### Mean nearest-neighbour distance and minimum direct gap across crystals that contain potassium

For 8 crystals that contain potassium, we calculated the mean nearest-neighbour distance and minimum direct gap with SCAN, using VASP, and collect the results here. Mean atomic masses come from the chemical formulas, not from the calculations.

```
crystal                   mean nearest-neighbour distance (Å)  mean atomic mass (u)  minimum direct gap (eV)
K3Bi (Fm-3m)                                            3.720                 81.57                      0.6
KSnAs (P6_3mc)                                          2.918                 77.58                      0.6
KLaZr2O6 (Amm2)                                         2.188                 45.64                      4.0
KLaHf2O6 (Amm2)                                         2.179                 63.10                      4.3
KMgF3 (cubic perovskite)                                2.142                 24.08                      8.7
KYSn2O6 (Amm2)                                          2.128                 46.14                      3.0
KLaTi2O6 (Amm2)                                         2.082                 36.97                      2.6
K2ZrAlBO6 (R3m)                                         1.808                 27.56                      4.2
```

As the minimum direct gap rises, the mean atomic mass mostly drops, though not in every case. Compare KLaHf2O6 and KLaTi2O6: KLaHf2O6 has the larger minimum direct gap, 4.3 eV against 2.6 eV, yet its mean atomic mass of 63.10 u is higher than the 36.97 u found for KLaTi2O6.